### Calculated quasiparticle mass enhancement and maximum instantaneous d-shell moment for crystals of the Cu3Au type

The table below lists quasiparticle mass enhancement and maximum instantaneous d-shell moment for 11 crystals of the Cu3Au type, calculated with PBEsol+DMFT in w2dynamics. The calculations used structures previously relaxed with PBEsol. The DMFT results are for the paramagnetic state at 600 K. The mean atomic mass needs no calculation. It is fixed by the formula.

```
crystal  mass enhancement  mean atomic mass (u)  max. instantaneous moment of a d shell (μB)
AlNi3               1.646                  50.8                                        0.998
VFe3                1.875                  54.6                                        1.885
ZnNi3               1.962                  60.4                                        0.990
Ni3Ge               1.552                  62.2                                        1.004
NbFe3               2.091                  65.1                                        1.913
Fe3Mo               1.764                  65.9                                        1.867
Co3Rh               2.055                  69.9                                        1.639
Fe3Sn               4.715                  71.6                                        2.296
TaFe3               2.082                  87.1                                        1.887
CrRh3               2.418                  90.2                                        2.623
CoPt3               3.480                 161.0                                        1.944
```

In most pairs of crystals, the one with the larger maximum instantaneous d-shell moment also has the larger quasiparticle mass enhancement. VFe3 and Co3Rh do not fit this pattern. Maximum instantaneous d-shell moment is larger for VFe3 (1.885 μB against 1.639 μB), while its quasiparticle mass enhancement is smaller (1.875 against 2.055). For NbFe3 and CoPt3, maximum instantaneous d-shell moment is nearly equal at 1.913 μB and 1.944 μB, while quasiparticle mass enhancement differs clearly, 2.091 against 3.480.